# Density of states near the Fermi level and volume per atom of crystals of three elements

Calculated with PBE in Quantum ESPRESSO: density of states near the Fermi level and volume per atom of 12 crystals of three elements.

| crystal | DOS within 0.2 eV of the Fermi level (states/eV per atom) | volume per atom (Å³) |
|---|---|---|
| CaCuO2 (P4/mmm) | 0.18 | 12.038 |
| Hf3InN4 (Pm-3m) | 0.28 | 12.183 |
| BeNiCu2 (P4/mmm) | 0.28 | 10.633 |
| Zn4P2S (P4/mmm) | 0.29 | 18.102 |
| InRh2Ge3 (Fmm2) | 0.46 | 17.100 |
| PdSiGe (P4/nmm) | 0.46 | 16.733 |
| TiCuAs (P6_3/mmc) | 0.48 | 15.194 |
| Al4CuRu (I422) | 0.51 | 15.453 |
| HfTiB2 (P2_1/m) | 0.51 | 11.924 |
| CoCuSn2 (Pnnm) | 0.60 | 18.020 |
| WMoN2 (P4/mmm) | 0.76 | 10.240 |
| Mn2Cr2C (P4/mmm) | 1.14 | 10.507 |

The volume per atom ranges from 10.240 Å³ for WMoN2 to 18.102 Å³ for Zn4P2S. Across these crystals, volume per atom does not follow density of states near the Fermi level in any clear way.